We calculate the mean nearest-neighbour distance, density of states near the Fermi level and band gap of 13 crystals that contain phosphorus with LDA, using CP2K 2026.2, and collect the results below.

```
crystal      structure  mean nearest-neighbour distance (Å)  DOS within 0.2 eV of the Fermi level (states/eV per atom)  band gap (eV)
KTiPI              R3m                                2.738                                                       0.59          0.000
ScP          rock salt                                2.603                                                       0.13          0.000
Hg2PBr             R3m                                2.538                                                       0.13          0.000
Ga2InSb2P         P3m1                                2.524                                                       0.09          0.000
Ti2As3P2I3          Cm                                2.429                                                       0.40          0.000
MoP            WC type                                2.429                                                       0.37          0.000
Zr2PC             R-3m                                2.405                                                       0.34          0.000
Ti2As3P2Br3         Cm                                2.357                                                       0.53          0.000
KTi2PC            P4mm                                2.284                                                       0.32          0.000
In4PClO4          C2/m                                2.231                                                       0.30          0.000
MnP               Pnma                                2.222                                                       0.55          0.000
BSbP2             P3m1                                2.141                                                       0.36          0.000
Ga2PN             P3m1                                2.055                                                       0.08          0.000
```

We see no clear trend linking the mean nearest-neighbour distance to the density of states near the Fermi level in these data. KTiPI has the largest mean nearest-neighbour distance in the table, at 2.738 Å, and Ga2PN the smallest, at 2.055 Å.